GPAW calculations with PBE supplied the minimum optical phonon frequency and maximum zone-centre phonon frequency without LO shift of the 6 crystals of space group P-3m1 tabulated below.

\begin{tabular}{lrr}
\hline
crystal & min. optical phonon at Γ (cm⁻¹) & max. phonon at Γ, no LO shift (cm⁻¹) \\
\hline
TiMnSb2 & 126.92 & 242.10 \\
HfGe & 87.11 & 240.95 \\
CaCd2Sb2 & 44.34 & 158.60 \\
KIn2AgSe2 & 43.72 & 185.74 \\
Pb3Se2S & 24.71 & 192.73 \\
Cd2PbSe3 & 24.38 & 150.04 \\
\hline
\end{tabular}

Between Cd2PbSe3, at 150.04 cm⁻¹, and TiMnSb2, at 242.10 cm⁻¹, lie all other maximum zone-centre phonon frequencies without LO shift of the table. In most cases, a crystal whose minimum optical phonon frequency is higher also has a higher maximum zone-centre phonon frequency without LO shift. CaCd2Sb2 runs against this tendency: its minimum optical phonon frequency of 44.34 cm⁻¹ is higher than that of Pb3Se2S (24.71 cm⁻¹), yet its maximum zone-centre phonon frequency without LO shift, 158.60 cm⁻¹, is lower than the 192.73 cm⁻¹ of Pb3Se2S. A mean maximum zone-centre phonon frequency without LO shift of 176.17 cm⁻¹ holds for the 3 crystals that contain selenium. For the remaining crystals it is 213.88 cm⁻¹.